For this report, 15 crystals with the wurtzite structure were studied. Their band gap and lattice parameter a, as calculated with AM05 in VASP 6.6.1, are shown in the table.

```
crystal  band gap (eV)  a (Å)
HgTe             0.000   4.62
GaSb             0.000   4.32
PtSi             0.000   3.55
NbN              0.000   3.17
CdO              0.000   3.64
GeSn             0.000   4.33
MnN              0.000   2.92
InP              0.700   4.16
ZnO              0.796   3.24
ZnTe             1.282   4.30
ZnSe             1.340   3.99
PbS              1.365   4.97
SiC              2.131   3.08
MgTe             2.442   4.58
BN               4.965   2.54
```

Comparing the band gap with the lattice parameter a does not show a clear pattern in this table. Although the band gap of ZnSe (1.340 eV) is almost equal to that of PbS (1.365 eV), the lattice parameter a differs clearly: 3.99 Å against 4.97 Å.